**Table: distance to the site's neighbours and change in volume per atom for point defects in crystals that contain tantalum**

In this table you will find 7 point defects in crystals that contain tantalum. I computed their distance to the site's neighbours and change in volume per atom with r2SCAN+rVV10, running VASP.

```
crystal,crystal structure,defect,mean distance to neighbours (Å),change in volume (%)
TaS2,P6_3/mmc,25% Cl,2.54,-0.78
TaNb3As2P2,Pmm2,25% Si,2.58,-0.42
TaNbAsP,Pmm2,25% Ti,2.55,-0.16
TaSnSe4,P-3m1,"Nb-doped, cell of 24 atoms",2.65,-0.02
TaWMo2P4,Pmm2,"25% As, −0.8% biaxial strain in the (001) plane",2.54,2.07
TaWSe4,P-6m2,"Sb-doped, cell of 24 atoms",2.70,4.27
TaReMo2S8,Imm2,12.5% Sb,2.78,4.98
```

As a rough rule, the larger the change in volume per atom, the larger the distance to the site's neighbours, with some exceptions. Compare TaWMo2P4 with 25% As and TaNb3As2P2 with 25% Si. The change in volume per atom is 2.07 % for TaWMo2P4 with 25% As and -0.42 % for TaNb3As2P2 with 25% Si, the distance to the site's neighbours 2.54 Å and 2.58 Å. Here the crystal with the larger change in volume per atom has the smaller distance to the site's neighbours, contrary to the trend. The mean distance to the site's neighbours is 2.56 Å for the 3 crystals that contain phosphorus and 2.67 Å for all others.